**Crystals of three elements: calculated density of states near the Fermi level and mean nearest-neighbour distance**

For 16 crystals of three elements we calculated the density of states near the Fermi level and mean nearest-neighbour distance with PBEsol, using VASP 6.6.1, and the results are collected in the table below.

| crystal | structure | DOS within 0.2 eV of the Fermi level (states/eV per atom) | mean nearest-neighbour distance (Å) |
|---|---|---|---|
| Ti2AlRh | P4/mmm | 1.08 | 2.6864 |
| AlCuRu | I4mm | 0.98 | 2.5353 |
| AlGaNi6 | P4/mmm | 0.91 | 2.4898 |
| Hf4Sb4C | I4/mmm | 0.88 | 2.6149 |
| TiNi2Sb | P6_3/mmc | 0.73 | 2.5015 |
| In8CdFe | C222 | 0.57 | 2.7005 |
| CrWN | P4/nmm | 0.52 | 2.0486 |
| Ta2WMo2 | I4mm | 0.50 | 2.7342 |
| HfTaSi2 | Pmmn | 0.41 | 2.6191 |
| In4CuAg | I422 | 0.39 | 2.8204 |
| Ti3WC4 | Pm-3m | 0.32 | 2.1487 |
| LaGaPb | P6_3/mmc | 0.32 | 2.9400 |
| In4Cu5Sn | Cm | 0.29 | 2.6120 |
| LiAl2Ni | Heusler | 0.25 | 2.5263 |
| AlAgGe | half-Heusler | 0.23 | 2.6478 |
| GeSnC2 | R3m | 0.09 | 1.8299 |

Ti2AlRh stands out with the highest density of states near the Fermi level, 1.08 states/eV per atom, whereas the lowest value, 0.09 states/eV per atom, is found for GeSnC2. Within this table, the mean nearest-neighbour distance and the density of states near the Fermi level show no clear relation to each other. AlCuRu and LiAl2Ni differ little in mean nearest-neighbour distance, at 2.5353 Å and 2.5263 Å, but clearly in density of states near the Fermi level, at 0.98 states/eV per atom and 0.25 states/eV per atom.